Point defects in crystals that contain hafnium: calculated maximum atomic spin moment, substitution energy and maximum gap near the Fermi level

Using CP2K with PBE, I obtained maximum atomic spin moment, substitution energy and maximum gap near the Fermi level for 6 point defects in crystals that contain hafnium. These are listed in the table.

```
crystal  crystal structure                                                                 defect  max. spin moment of an atom (μB)  substitution energy (eV)  max. gap near the Fermi level (eV)
HfSiO4               F-43m                                             Ag-doped, cell of 24 atoms                             0.229                    11.982                               2.766
HfO2                P2_1/c                                              N-doped, cell of 24 atoms                             0.844                     5.393                               2.583
HfGeO4              I4_1/a                                              V-doped, cell of 24 atoms                             1.150                     5.340                               0.949
Zr3HfO8               Pmm2                                              V-doped, cell of 48 atoms                             1.042                     3.791                               1.997
Hf3TeS5                  –                                      Bi-doped, sheet, cell of 36 atoms                             0.546                     2.462                               0.346
HfSiC2                  Cm  Nb-doped, −1.5% biaxial strain in the (11-20) plane, cell of 32 atoms                             0.273                     0.768                               0.726
```

The largest maximum gap near the Fermi level in the table belongs to Ag-doped HfSiO4 (2.766 eV), the smallest to Bi-doped Hf3TeS5 (0.346 eV). On the whole, a larger maximum gap near the Fermi level goes with a higher substitution energy in this table. An exception is V-doped Zr3HfO8: its maximum gap near the Fermi level (1.997 eV) is larger than that of V-doped HfGeO4 (0.949 eV), yet its substitution energy (3.791 eV) is lower than that of V-doped HfGeO4 (5.340 eV). Here every defect is neutral, and the energies count atoms as exchanged with the pure elements.